# Computed ionisation energy, electron affinity and minimum direct gap: films that contain arsenic

This page collects calculated ionisation energy, electron affinity and minimum direct gap for 11 films that contain arsenic. The calculations were carried out in GPAW at the SCAN level. The crystal structures had been relaxed with PBEsol before these calculations.

\begin{tabular}{lrrrrr}
\hline
crystal & crystal structure & film & ionisation energy (eV) & electron affinity (eV) & minimum direct gap (eV) \\
\hline
GaIn2As3(100) & I-4m2 & 8.4 Å & 5.1 & 4.0 & 1.08 \\
GaAs(110) & zinc blende & 12.1 Å & 5.1 & 4.0 & 1.26 \\
AlGaInAs3(100) & Imm2 & 8.2 Å & 5.2 & 4.0 & 1.40 \\
Al2GaAsP2(11-20) & P3m1 & 7.8 Å & 5.7 & 4.3 & 1.70 \\
GaBAs2(11-20) & R3m & 7.4 Å & 5.2 & 4.4 & 1.26 \\
GaTlAsP(11-20) & R3m & 6.2 Å & 5.2 & 4.7 & 0.63 \\
Al2InAs3(100) & I-4m2 & 6.2 Å & 5.3 & 4.9 & 0.86 \\
Ga2AsP(11-20) & R3m & 5.9 Å & 5.4 & 4.9 & 0.73 \\
Al2GaAs3(11-20) & P3m1 & 6.0 Å & 5.5 & 5.0 & 0.67 \\
Al2GaAs2P(11-20) & P3m1 & 5.9 Å & 5.6 & 5.1 & 0.64 \\
Al3As2P(010) & Cc & 6.0 Å & 5.6 & 5.2 & 0.40 \\
\hline
\end{tabular}

When the crystals are compared by minimum direct gap, those with the larger values are mostly found to have a smaller electron affinity. This does not hold for every pair. Al2GaAsP2(11-20) has a larger minimum direct gap than GaIn2As3(100) (1.70 eV against 1.08 eV), but a larger electron affinity (4.3 eV against 4.0 eV).

A further exception is seen for Al2GaAs3(11-20) and GaTlAsP(11-20), where Al2GaAs3(11-20) has the larger minimum direct gap (0.67 eV vs. 0.63 eV) while its electron affinity, 5.0 eV, is larger than that of GaTlAsP(11-20), 4.7 eV. The largest minimum direct gap in the table is found for Al2GaAsP2(11-20) (1.70 eV), the smallest for Al3As2P(010) (0.40 eV).